## Calculated distance to the site's neighbours, change in volume per atom and density of states near the Fermi level of point defects in crystals that contain titanium

The following table contains calculated values of distance to the site's neighbours, change in volume per atom and density of states near the Fermi level for 12 point defects in crystals that contain titanium. The calculations were carried out in VASP with PBE.

```
crystal,crystal structure,defect,mean distance to neighbours (Å),change in volume (%),DOS within 0.4 eV of the Fermi level (states/eV per atom)
ZrTi2H3,Ama2,"V-doped, cell of 24 atoms",1.82,-2.932,0.69
TiCrO4,Cmmm,"Sb-doped, cell of 24 atoms",2.00,2.008,0.27
Hf5TiN6,P-3m1,16.7% C,2.22,1.229,0.30
Zr2HfTiN4,P4/mmm,25% W,2.22,-2.389,0.39
Ti3WC4,R-3m,"Hf-doped, cell of 32 atoms",2.23,1.496,0.28
Hf3TiCN3,R3m,8.33% B,2.25,1.076,0.29
Hf3Ti2N5,R-3m,16.7% Zr,2.29,0.388,0.38
Hf3TiN4,I4/mmm,"P-doped, cell of 32 atoms",2.42,3.459,0.37
TiPtSi2,Pmn2_1,12.5% Ge,2.63,1.027,0.43
Ti2V2Si7Ge,C2,14.3% Cu,2.63,0.936,0.53
ZrTiSi2,Pmn2_1,12.5% Hf,2.77,-0.237,0.38
Ti3Ta3Al2C4,P-3m1,16.7% Ga,2.98,-0.168,0.30
```

Of all crystals in the table, V-doped ZrTi2H3 has the highest density of states near the Fermi level, 0.69 states/eV per atom, while Sb-doped TiCrO4 has the lowest density of states near the Fermi level, 0.27 states/eV per atom. When the crystals are compared in pairs, the one with the larger change in volume per atom usually has the lower density of states near the Fermi level. An exception to this tendency is formed by P-doped Hf3TiN4 and Hf3TiCN3 with 8.33% B. The change in volume per atom of P-doped Hf3TiN4 is larger (3.459 % against 1.076 %), yet its density of states near the Fermi level (0.37 states/eV per atom) is higher than that of Hf3TiCN3 with 8.33% B (0.29 states/eV per atom). Another exception is seen when TiPtSi2 with 12.5% Ge is compared with Ti3Ta3Al2C4 with 16.7% Ga. Although the change in volume per atom of TiPtSi2 with 12.5% Ge is larger (1.027 % versus -0.168 %), the density of states near the Fermi level of TiPtSi2 with 12.5% Ge is higher, with 0.43 states/eV per atom against 0.30 states/eV per atom. If only the 3 crystals that contain zirconium are considered, a mean density of states near the Fermi level of 0.49 states/eV per atom is obtained, compared with 0.35 states/eV per atom for the remaining crystals.